Calculated values only: effective hole mass and effective electron mass of 15 crystals that contain aluminium, obtained with Quantum ESPRESSO at the PBEsol level.

```
crystal            hole mass (mₑ)  electron mass (mₑ)
ScAl2F9 (P4/mmm)            2.724               1.259
AlBN2 (Pca2_1)              0.658               0.660
Sc3AlInN5 (R3m)             0.604               0.460
Al4SbAs3 (R3m)              0.249               0.317
AlGaAsP (P3m1)              0.205               0.315
YAl3N4 (P3m1)               0.788               0.308
Zn2Al3InO8 (R-3m)           1.746               0.302
Al7GaN8 (Cm)                0.717               0.290
YScAl2N4 (P4/mmm)           0.268               0.267
InAlN2 (C2)                 0.338               0.162
AlIn4N5 (I4/mmm)            0.591               0.113
Al2Ga2As3P (Cm)             0.178               0.087
GaAlAs2 (Cm)                0.150               0.072
Al3In2As5 (R3m)             0.130               0.054
Al2Ga2InAs5 (R3m)           0.114               0.039
```

Between Al2Ga2InAs5 (0.114 mₑ) and ScAl2F9 (2.724 mₑ) lies the whole spread of effective hole mass in this table. The effective electron mass mostly follows the effective hole mass: the larger the one, the larger the other, with some exceptions.

Not every pair fits. Zn2Al3InO8 has 1.746 mₑ for the effective hole mass and Sc3AlInN5 has 0.604 mₑ, but the effective electron mass of Zn2Al3InO8 (0.302 mₑ) is smaller than that of Sc3AlInN5 (0.460 mₑ). Here too the tendency breaks down. With 0.717 mₑ, Al7GaN8 has a larger effective hole mass than Al4SbAs3 (0.249 mₑ). Its effective electron mass of 0.290 mₑ is nonetheless smaller than the 0.317 mₑ found for Al4SbAs3. Averaged over the 6 crystals that contain arsenic, the effective hole mass is 0.171 mₑ, against 0.937 mₑ for the rest.